# Computed change in volume per atom and maximum atomic spin moment of point defects in crystals that contain iron

Below are the change in volume per atom and maximum atomic spin moment of 8 point defects in crystals that contain iron. All values were calculated with LDA using Quantum ESPRESSO.

```
crystal,crystal structure,defect,change in volume (%),max. spin moment of an atom (μB)
Fe2CoNi,P4/mmm,25% Li,-0.173,2.558
Fe,bcc,"Mo-doped, cell of 32 atoms",1.623,2.282
Li3FeF6,P-31m,"Ni-doped, cell of 30 atoms",3.103,3.759
TaFeS4,P-6m2,25% Br,4.037,1.058
Fe3CoNi2,P3m1,25% Pt,4.584,2.619
Fe2B,I4/mcm,25% Ga,11.214,1.704
Fe2CoNiB4,Pm,25% Al,16.105,0.783
InFeO3,P6_3/mmc,16.7% Cl,16.882,3.239
```

Of all entries, InFeO3 with 16.7% Cl has the largest change in volume per atom, at 16.882 %, and Fe2CoNi with 25% Li the smallest, at −0.173 %. Change in volume per atom shows no clear dependence on maximum atomic spin moment here.